For 8 crystals that contain manganese, maximum atomic spin moment, formation energy and volume per atom were calculated with PBE+U, using VASP. The results are tabulated below.

```
crystal,structure,max. spin moment of an atom (μB),formation energy (eV/atom),volume per atom (Å³)
Li2MnFeO4,C2/c,4.3,-2.06,9.5
CaMg2Mn2O7,Cmc2_1,3.1,-2.52,10.4
Mn3ZnFe8O16,R3m,4.5,-1.82,11.4
Mg2Ta2Mn2O9,P-3c1,4.6,-2.98,11.6
Nb2VMn2O8,C2/c,4.6,-2.63,12.2
Li3MnAg2F8,Cm,3.9,-2.49,13.3
BaSr2Mn2O5,Immm,4.3,-2.50,16.1
MnTl3F6,R-3,4.7,-2.34,20.5
```

Mn3ZnFe8O16 has the highest formation energy, -1.82 eV/atom. Mg2Ta2Mn2O9 has the lowest, -2.98 eV/atom. In this set, volume per atom does not follow formation energy in any clear way. With formation energy of -2.52 eV/atom and -2.50 eV/atom, CaMg2Mn2O7 and BaSr2Mn2O5 are near twins in that respect. In volume per atom they differ: 10.4 Å³ and 16.1 Å³.